### Table of ionisation energy, electron affinity and minimum direct gap for single layers

Calculated values of ionisation energy, electron affinity and minimum direct gap are tabulated for 8 single layers. The method is rSCAN and the program VASP 6.6.1. The crystal structures had previously been relaxed with PBE.

```
crystal	ionisation energy (eV)	electron affinity (eV)	minimum direct gap (eV)
H3OF	9.359	1.41	7.951
H3ClO	8.386	1.78	6.735
PbO	4.803	1.93	2.876
Cd2PI	4.489	3.61	0.878
ScSbTe2Se	5.545	4.29	1.258
GaSbTe2Se	5.262	4.39	1.164
Zr2PtSnSe8	5.968	5.35	0.615
Zr2PtSnS8	6.781	5.58	1.284
```

Of all the entries, H3OF has the largest minimum direct gap, at 7.951 eV. The smallest is that of Zr2PtSnSe8, at 0.615 eV. Where the electron affinity is larger, the minimum direct gap is mostly smaller. Compare Zr2PtSnS8 with Cd2PI: the electron affinity is 5.58 eV and 3.61 eV respectively, so Zr2PtSnS8 has the larger electron affinity, yet its minimum direct gap is larger (1.284 eV against 0.878 eV). For the 3 crystals that contain oxygen, the mean minimum direct gap is 5.854 eV. The remaining crystals give 1.040 eV.